The surface energy and mean nearest-neighbour distance of films with (311) faces

This table gives the surface energy and mean nearest-neighbour distance of 10 films with (311) faces. The figures were calculated, using EAM within LAMMPS.

```
crystal,crystal structure,film,surface energy (J/m²),mean nearest-neighbour distance (Å)
Ni(311),fcc,11.5 Å,2.0,2.453
CuAu3(311),Cu3Au type,7.2 Å,1.5,2.598
Au(311),fcc,12.5 Å,1.0,2.780
Ru(311),fcc,11.5 Å,3.0,2.692
Cu(311),fcc,7.5 Å,1.4,2.508
FeNi3(311),Cu3Au type,4.2 Å,2.1,2.403
Mg(311),fcc,5.4 Å,0.4,3.107
Al(311),fcc,3.6 Å,1.1,2.855
Ag(311),fcc,7.3 Å,0.8,2.836
Nb(311),bcc,5.5 Å,2.3,2.476
```

Of the crystals listed, Ru(311) has the highest surface energy (3.0 J/m²) and Mg(311) the lowest (0.4 J/m²). As a general trend, a crystal with a higher surface energy tends to have a smaller mean nearest-neighbour distance. Compare Ru(311) with Ni(311). The surface energy is 3.0 J/m² for Ru(311) and 2.0 J/m² for Ni(311), so Ru(311) has the higher surface energy, but its mean nearest-neighbour distance is larger: 2.692 Å against 2.453 Å.